This table gives distance to the site's neighbours and change in volume per atom for 15 point defects in crystals that contain zinc. The values are not measured. They were calculated with MACE-MPA-0, using MACE 0.3.16.

| crystal | crystal structure | defect | mean distance to neighbours (Å) | change in volume (%) |
|---|---|---|---|---|
| Mg4Zn3O7 | R-3m | 16.7% Al | 1.9751 | 1.29 |
| Mg5Zn2O7 | R-3m | 20% Al | 2.0144 | 9.48 |
| Mg2Zn3O5 | Imm2 | Fe-doped, cell of 30 atoms | 2.0316 | 0.38 |
| ZnSiO3 | Ibam | 25% In | 2.0373 | -6.19 |
| Mg6ZnO7 | C2/m | Ga-doped, cell of 42 atoms | 2.0745 | 1.02 |
| ZnS | R3m | 20% B | 2.1727 | -6.71 |
| Zn5CdO6 | P3m1 | Y-doped, cell of 36 atoms | 2.1966 | 2.79 |
| Zn5CdSe3S3 | P3m1 | 5% Ga | 2.4367 | 0.17 |
| ZnCu | CsCl type | 6.25% Li | 2.5710 | -0.11 |
| ZnGa2SiAs4 | I-42m | Cd-doped, cell of 40 atoms | 2.6332 | 1.36 |
| ZnTe | I-4m2 | 12.5% Li, +1.5% biaxial strain in the (001) plane | 2.6728 | 1.06 |
| Zn3Cd8HgSe10S2 | P1 | Sb-doped, cell of 24 atoms | 2.6914 | 1.70 |
| ZnNiSe2 | R-3m | Ga-doped, −1.6% biaxial strain in the (0001) plane, cell of 28 atoms | 2.7265 | 0.29 |
| Zn6Te3SeS2 | P3m1 | 5.56% Ga | 2.7289 | 1.29 |
| Y3ZnTlP4 | P-43m | Hg-doped, cell of 36 atoms | 2.8565 | -1.62 |

Among these crystals, the change in volume per atom ranges from -6.71 % for ZnS with 20% B to 9.48 % for Mg5Zn2O7 with 20% Al. The change in volume per atom does not follow the distance to the site's neighbours in any clear way for these crystals. Compare Mg5Zn2O7 with 20% Al and ZnSiO3 with 25% In. Their distances to the site's neighbours are close, 2.0144 Å against 2.0373 Å. Their changes in volume per atom are not: 9.48 % against -6.19 %. The mean change in volume per atom is 3.04 % for the 4 crystals that contain magnesium and -0.54 % for the crystals that do not.